## Table of calculated band gap on the k-point mesh and formation energy: crystals of space group P-4m2

For 11 crystals of space group P-4m2, the band gap on the k-point mesh and formation energy were calculated with PBE+U, using VASP. The results are given in the table below. Zero stands for any gap under 0.1 eV.

```
crystal,gap on the k-point mesh (eV),formation energy (eV/atom)
MgV8Fe3O16,1.1,-2.38
CsK3Cr2F12,1.9,-2.97
CsRb3V2F12,2.1,-3.18
Be3Fe8CoO16,1.1,-1.88
MnNiF4,0.1,-2.29
V5Zn3Fe4O16,0.3,-2.06
CdNi11O16,0.0,-1.04
Eu4Au7Sn9,0.0,-0.52
CsRb3Cr2F12,1.9,-2.98
Mn5Zn3Ni4O16,0.0,-1.67
Zn3Fe8SnO16,0.4,-1.71
```

In most cases, a higher formation energy goes together with a smaller band gap on the k-point mesh. Comparing Be3Fe8CoO16 with MnNiF4 shows an exception. The formation energy of Be3Fe8CoO16 is higher (−1.88 eV/atom against −2.29 eV/atom), while its band gap on the k-point mesh is larger (1.1 eV against 0.1 eV). The 3 crystals that contain caesium have a mean band gap on the k-point mesh of 2.0 eV. For the others, the mean is 0.4 eV.